# Calculated band gap, electron affinity and ionisation energy for films with (001) faces

I ran r2SCAN calculations in VASP 6.6.1 for 15 films with (001) faces, and the table gives their band gap, electron affinity and ionisation energy. Before these calculations, I relaxed the crystal structures with PBEsol.

| crystal | crystal structure | film | band gap (eV) | electron affinity (eV) | ionisation energy (eV) |
|---|---|---|---|---|---|
| Si(001) | diamond | 21.8 Å, H-capped | 1.00 | 3.944 | 4.95 |
| OsSe2(001) | Pa-3 | 5.9 Å | 0.34 | 4.570 | 4.91 |
| PbS(001) | rock salt | 14.7 Å | 0.98 | 3.353 | 4.34 |
| HfO2(001) | I4_1/amd | 7.8 Å | 4.28 | 1.888 | 6.17 |
| GeO2(001) | rutile | 7.2 Å | 1.09 | 6.298 | 7.39 |
| BaCl2(001) | Pnma | 18.7 Å | 5.68 | 1.198 | 6.88 |
| CaS(001) | rock salt | 8.5 Å | 2.93 | 2.103 | 5.03 |
| CsI(001) | rock salt | 3.8 Å | 4.61 | 0.956 | 5.57 |
| Na2S(001) | Pnma | 16.6 Å | 2.49 | 1.591 | 4.08 |
| KCl(001) | rock salt | 18.7 Å | 5.84 | 0.714 | 6.55 |
| MgO(001) | rock salt | 16.8 Å | 4.35 | 1.128 | 5.47 |
| MgF2(001) | rutile | 4.6 Å | 6.52 | 1.438 | 7.95 |
| Si3Ge(001) | P2/m | 6.7 Å, H-capped | 1.27 | 3.490 | 4.76 |
| PtSb2(001) | Pa-3 | 12.9 Å | 0.19 | 4.568 | 4.75 |
| CaTe(001) | rock salt | 12.6 Å | 2.06 | 2.824 | 4.89 |

Crystals with a larger band gap mostly have a higher ionisation energy as well. Against this trend, Na2S(001) has an ionisation energy of 4.08 eV, which is lower than the 4.91 eV of OsSe2(001), although its band gap of 2.49 eV is larger than the 0.34 eV of OsSe2(001). Another exception concerns MgO(001) and GeO2(001): MgO(001) has the larger band gap (4.35 eV against 1.09 eV), yet its ionisation energy of 5.47 eV is lower than the 7.39 eV of GeO2(001). Of the crystals in the table, MgF2(001) has the highest ionisation energy, at 7.95 eV, and Na2S(001) has the lowest ionisation energy, at 4.08 eV.